**Crystals of space group P4/nmm: elastic constant C11 and density**

The following data cover 13 crystals of space group P4/nmm. Their elastic constant C11 and density were calculated with PET-MAD-S 1.6, using UPET 0.3.1.

```json
[
  {"crystal": "NaMgBi", "C11 (GPa)": 59.65, "density (g/cm³)": 4.908},
  {"crystal": "InAgSe2", "C11 (GPa)": 84.63, "density (g/cm³)": 6.875},
  {"crystal": "ZrAuPb2", "C11 (GPa)": 86.66, "density (g/cm³)": 12.324},
  {"crystal": "BaZnPdSb2", "C11 (GPa)": 88.89, "density (g/cm³)": 7.267},
  {"crystal": "LaTeF", "C11 (GPa)": 109.98, "density (g/cm³)": 6.638},
  {"crystal": "SrZnNF", "C11 (GPa)": 139.92, "density (g/cm³)": 5.420},
  {"crystal": "NbPdGe", "C11 (GPa)": 174.39, "density (g/cm³)": 9.041},
  {"crystal": "ThCu2Si2", "C11 (GPa)": 186.47, "density (g/cm³)": 8.370},
  {"crystal": "WMoO6", "C11 (GPa)": 290.90, "density (g/cm³)": 5.538},
  {"crystal": "ZrSiO", "C11 (GPa)": 294.84, "density (g/cm³)": 5.644},
  {"crystal": "NbSiC", "C11 (GPa)": 314.49, "density (g/cm³)": 6.133},
  {"crystal": "ScInN2", "C11 (GPa)": 375.72, "density (g/cm³)": 6.528},
  {"crystal": "HfTiN2", "C11 (GPa)": 424.95, "density (g/cm³)": 9.826}
]
```

There is no evident connection here between elastic constant C11 and density. The values of elastic constant C11 span the interval between NaMgBi, with 59.65 GPa, and HfTiN2, with 424.95 GPa. Of the crystals listed, 3 contain nitrogen. Their mean elastic constant C11 is 313.53 GPa, compared with 169.09 GPa for the others.